### The formation energy and minimum direct gap of crystals that contain oxygen

We calculated the formation energy and minimum direct gap of 13 crystals that contain oxygen. The calculations used PBEsol and were run in VASP. The formula alone gives the mean atomic mass. No calculation was needed for it.

| crystal | structure | formation energy (eV/atom) | minimum direct gap (eV) | mean atomic mass (u) |
|---|---|---|---|---|
| ZrSiO4 | F-43m | −3.0640 | 5.0 | 30.55 |
| Sc2AlGaSiO8 | Cm | −2.8850 | 3.7 | 26.36 |
| KLiH2O2 | P-4m2 | −1.2741 | 3.3 | 13.34 |
| Ba2Sc4ZrTiO12 | Pm | −3.2824 | 2.6 | 39.28 |
| ScGaIn2O6 | R3 | −2.2014 | 2.5 | 44.03 |
| Yb2TiSnO6 | P4/mmm | −2.8511 | 2.5 | 60.87 |
| BaO | NiAs type | −2.6378 | 2.4 | 76.66 |
| Mg3Cd2O5 | I4/mmm | −2.0043 | 2.1 | 37.77 |
| TaSi2BiO8 | I-4m2 | −2.4678 | 1.6 | 47.84 |
| ZnCdSnO4 | Pmc2_1 | −1.4512 | 0.7 | 51.50 |
| CsPd2O3 | R-3m | −0.8599 | 0.7 | 65.62 |
| BaSrPdO3 | Imm2 | −2.0852 | 0.6 | 63.23 |
| BaHfBi2O6 | R32 | −2.0206 | 0.6 | 82.98 |

In general, a higher mean atomic mass goes with a smaller minimum direct gap. An exception to the trend: BaO has a higher mean atomic mass than ZnCdSnO4 (76.66 u against 51.50 u), but a larger minimum direct gap (2.4 eV against 0.7 eV). The 3 crystals that contain silicon have a mean minimum direct gap of 3.4 eV. The others have a mean of 1.8 eV. These calculations do not show whether all of these crystals can be made. Some exist only on paper.